## Computed formation energy and volume per atom for crystals that contain nitrogen

Using VASP, the formation energy and volume per atom were calculated at the PBEsol level for 19 crystals that contain nitrogen, and the values are summarised in the following table.

| crystal | formation energy (eV/atom) | volume per atom (Å³) |
|---|---|---|
| Zr2N2O (Pnma) | -2.234 | 11.069 |
| Y3ScSi6N8O6 (Cm) | -2.187 | 11.482 |
| Zr3HfTiN5 (Imm2) | -1.942 | 11.263 |
| Hf3Ti2WN6 (Pm) | -1.655 | 10.458 |
| Ti4BS2N (P-3m1) | -1.493 | 12.274 |
| HfTaNb5N7 (Cm) | -1.325 | 10.658 |
| Sc2InN3 (Pmmm) | -1.299 | 11.681 |
| ScAl2InN4 (P3m1) | -1.110 | 12.614 |
| Al3In2BN6 (Cm) | -0.770 | 11.158 |
| Sc3GaIn4N8 (P3m1) | -0.727 | 14.473 |
| ScGa4BN6 (P3m1) | -0.675 | 10.951 |
| V3Ga3N8 (P-6) | -0.568 | 12.844 |
| Al3GaAs2N2 (R3m) | -0.450 | 15.909 |
| HfW5N6 (P-6m2) | -0.373 | 10.259 |
| Al2Ga3Bi2N3 (R3m) | -0.209 | 17.228 |
| In7P6N (Imm2) | -0.128 | 23.726 |
| GaIn4N5 (R3m) | -0.094 | 14.686 |
| Cu2BrN (C2) | 0.220 | 16.909 |
| Ge3Sn3P5N3 (P-6) | 0.350 | 19.574 |

In general, the formation energy tends to be higher where the volume per atom is larger. This tendency is not without exceptions. Ti4BS2N has a larger volume per atom than HfW5N6 (12.274 Å³ against 10.259 Å³), yet its formation energy is lower (-1.493 eV/atom against -0.373 eV/atom). Although their volumes per atom are nearly equal, at 10.458 Å³ for Hf3Ti2WN6 and 10.259 Å³ for HfW5N6, the two crystals differ markedly in formation energy: -1.655 eV/atom against -0.373 eV/atom. The largest volume per atom in the table is that of In7P6N (23.726 Å³), and the smallest is that of HfW5N6 (10.259 Å³).